With PBE in the unnamed plane-wave code, the density and volume per atom were calculated for 14 crystals that contain nitrogen. The results are listed in the table. It is known that PBE usually gives slightly larger volumes than measured. The densities are thus slightly too low.

\begin{tabular}{lrrr}
\hline
crystal & structure & density (g/cm³) & volume per atom (Å³) \\
\hline
Li4SiN & P4/mmm & 1.44 & 13.44 \\
BN & P4\_132 & 2.28 & 9.04 \\
AlN & Pm-3m & 3.32 & 10.25 \\
Y2Be2N & P-3m1 & 4.07 & 17.11 \\
CaZr2N2 & P-4m2 & 4.12 & 20.17 \\
Mg2GeN3 & P-3m1 & 4.49 & 10.06 \\
PbHNO4 & P2\_1/m & 4.50 & 15.07 \\
GaN & wurtzite & 5.91 & 11.76 \\
ZnSn2N & P6\_3/mmc & 6.58 & 19.99 \\
TaNb2N3 & R-3m & 7.13 & 15.86 \\
Lu2AlN3 & P6/mmm & 8.14 & 14.24 \\
Ta2AlN2 & P6/mmm & 8.93 & 15.50 \\
Hf3TiN4 & Pm-3m & 11.72 & 11.32 \\
W3N & Cu3Au type & 16.24 & 14.46 \\
\hline
\end{tabular}

Of all entries, the volume per atom of CaZr2N2 is largest (20.17 Å³). That of BN is smallest (9.04 Å³). No clear tendency links the density to the volume per atom in these data. Density follows from the mean atomic mass and the volume per atom. The mass is divided by the volume. When u and Å³ are the units, multiplication by 1.6605 yields g/cm³.